# Computed formation energy and mean nearest-neighbour distance for crystals of space group R32 that contain nitrogen

For 6 crystals of space group R32 that contain nitrogen, I ran rev-vdW-DF2 calculations in Quantum ESPRESSO 7.5 and collected the formation energy and mean nearest-neighbour distance in the table below. The calculations do not produce the mean atomic mass. It is taken from the formula.

| crystal | mean atomic mass (u) | formation energy (eV/atom) | mean nearest-neighbour distance (Å) |
|---|---|---|---|
| B3SbN2 | 30 | -0.365 | 1.5930 |
| B3AsN2 | 23 | -0.531 | 1.5556 |
| B6SbN5 | 21 | -0.380 | 1.5476 |
| B3PN2 | 15 | -0.661 | 1.5350 |
| B6AsN5 | 17 | -0.713 | 1.5153 |
| B6PN5 | 14 | -0.877 | 1.5015 |

There is a tendency for the mean atomic mass to be higher where the mean nearest-neighbour distance is larger. B3PN2 has a larger mean nearest-neighbour distance than B6AsN5 (1.5350 Å vs. 1.5153 Å), yet the mean atomic mass of B3PN2 is lower: 15 u vs. 17 u. The mean nearest-neighbour distance rises steadily down the group in B6PN5 1.5015 Å, B6AsN5 1.5153 Å, B6SbN5 1.5476 Å. B3SbN2 has the largest mean nearest-neighbour distance in the table at 1.5930 Å, and B6PN5 the smallest mean nearest-neighbour distance at 1.5015 Å.